The minimum direct gap, electron affinity and ionisation energy of 13 films with (001) faces were computed with HSE06@PBE. GPAW was used for all runs, and the table shows the results. All structures come from an earlier relaxation with PBE.

| crystal | crystal structure | film | minimum direct gap (eV) | electron affinity (eV) | ionisation energy (eV) |
|---|---|---|---|---|---|
| CaWO4(001) | I4_1/a | 8.6 Å | 5.812 | 3.047 | 8.859 |
| MgGeO3(001) | C2/m | 17.8 Å | 4.112 | 4.281 | 8.381 |
| PbF2(001) | Pnma | 3.9 Å | 5.784 | 2.171 | 7.848 |
| KF(001) | rock salt | 10.8 Å | 7.102 | 0.683 | 7.785 |
| MgSiO3(001) | C2/c | 9.9 Å | 4.908 | 2.776 | 7.547 |
| HfO2(001) | rutile | 19.4 Å | 5.253 | 1.656 | 6.909 |
| BiSeCl(001) | Pnma | 7.8 Å | 2.552 | 4.039 | 6.521 |
| BaI2(001) | Pnma | 21.7 Å | 4.481 | 1.994 | 6.434 |
| ZrSO(001) | P2_13 | 5.7 Å | 3.721 | 2.654 | 6.176 |
| ZnAs(001) | Pbca | 7.6 Å | 1.506 | 3.750 | 5.141 |
| SiGe2(001) | Cmcm | 6.6 Å, H-capped | 1.382 | 3.506 | 4.888 |
| Si2Ge(001) | C2/m | 22.5 Å, H-capped | 1.165 | 3.519 | 4.684 |
| RbH(001) | rock salt | 6.0 Å | 4.137 | 0.613 | 4.245 |

The highest ionisation energy belongs to CaWO4(001), at 8.859 eV. The lowest belongs to RbH(001), at 4.245 eV. Crystals with a higher ionisation energy mostly have a larger minimum direct gap as well. MgGeO3(001) and HfO2(001) break the tendency. With 8.381 eV, MgGeO3(001) has a higher ionisation energy than HfO2(001), which has 6.909 eV. Yet the minimum direct gap of MgGeO3(001), 4.112 eV, is smaller than that of HfO2(001), 5.253 eV.